### Crystals that contain carbon and their calculated transverse speed of sound and estimated Vickers hardness

I ran r2SCAN calculations in the unnamed code for 10 crystals that contain carbon, and the table gives the resulting transverse speed of sound and estimated Vickers hardness.

```
crystal,transverse speed of sound (km/s),estimated Vickers hardness (GPa)
Ge7C (Pmn2_1),3.277,9
Si7Ge4C (Cm),4.280,10
Si13C (R3),5.622,12
SiSn3C4 (P-43m),4.183,16
SiSnC2 (P3m1),4.806,19
GeC (P3m1),5.253,25
GeC (P6_3mc),5.253,25
Si4SnC5 (I-4m2),6.268,25
Si7SnC8 (F-43m),6.739,27
SiC (zinc blende),7.942,31
```

Of the crystals listed, SiC has the highest transverse speed of sound, at 7.942 km/s, while Ge7C has the lowest, at 3.277 km/s. The estimated Vickers hardness and the transverse speed of sound broadly rise together. Crystals with a higher estimated Vickers hardness mostly also have a higher transverse speed of sound. One departure from the trend: SiSnC2 has a higher estimated Vickers hardness than Si13C (19 GPa versus 12 GPa), while its transverse speed of sound is lower (4.806 km/s versus 5.622 km/s). For the 4 crystals that contain germanium, the transverse speed of sound averages 4.516 km/s. The remaining crystals average 5.927 km/s.